### Sheets that contain chlorine: maximum atomic spin moment, band gap, energy above the bulk and density of states near the Fermi level

For 6 sheets that contain chlorine, the maximum atomic spin moment, band gap, energy above the bulk and density of states near the Fermi level were calculated at the PBE+D3(BJ) level using VASP. The results are collected in the following table.

| crystal | form | max. spin moment of an atom (μB) | band gap (eV) | energy above the bulk (J/m²) | DOS within 0.2 eV of the Fermi level (states/eV per atom) |
|---|---|---|---|---|---|
| TiCl3 | 2 layers | 0.8 | 0.000 | 0.25 | 0.673 |
| Fe2AsCl | single layer | 2.4 | 0.000 | 0.40 | 0.427 |
| Mg3CuCl8 | 2 layers | 0.5 | 0.000 | 0.22 | 0.421 |
| VSbN2Cl2 | single layer | 0.4 | 0.000 | 0.29 | 0.409 |
| MgCuBr3Cl | 2 layers | 0.4 | 0.000 | 0.23 | 0.387 |
| Ca2FeClO3 | 2 layers | 3.4 | 0.000 | 0.49 | 0.363 |

The highest energy above the bulk in the table belongs to Ca2FeClO3, with 0.49 J/m². The lowest belongs to Mg3CuCl8, with 0.22 J/m². As a rule, though not without exception, a crystal with a higher energy above the bulk also has a larger maximum atomic spin moment. The trend does not hold for every pair. VSbN2Cl2 has the higher energy above the bulk (0.29 J/m² against 0.22 J/m²), yet its maximum atomic spin moment is smaller than that of Mg3CuCl8 (0.4 μB against 0.5 μB).